Data on crystals that contain nitrogen: static permittivity and formation energy

Calculations with PBEsol in VASP provided the static permittivity and formation energy for the 10 crystals that contain nitrogen in the following table.

```
crystal            static relative permittivity  formation energy (eV/atom)
ZnSiN2 (Pna2_1)                            9.64                     -0.9321
Si2SnN4 (P2_1/m)                          10.39                     -0.7039
AlGaB2N4 (P3m1)                           10.47                     -0.8367
GaN (zinc blende)                         10.52                     -0.6212
Ti3GeN4O2 (P1)                            10.74                     -1.5651
Ag2AsPN4 (I-4)                            12.28                      0.1605
ZnCd2C3N6 (C2/m)                          13.43                      0.0195
YScC3N6 (Cm)                              13.54                     -0.8051
Al3GaInB3N8 (Pm)                          14.40                     -0.8615
ScBN2 (R3m)                               22.40                     -0.7934
```

At 22.40, the static permittivity of ScBN2 is the highest in the table, while ZnSiN2 has the lowest, 9.64. Between static permittivity and formation energy, the table shows no evident trend. Averaged over the 3 crystals that contain boron, the static permittivity is 15.76, compared with 11.51 for the rest. With almost equal static permittivity, 13.43 for ZnCd2C3N6 and 13.54 for YScC3N6, the two differ clearly in formation energy: 0.0195 eV/atom against -0.8051 eV/atom.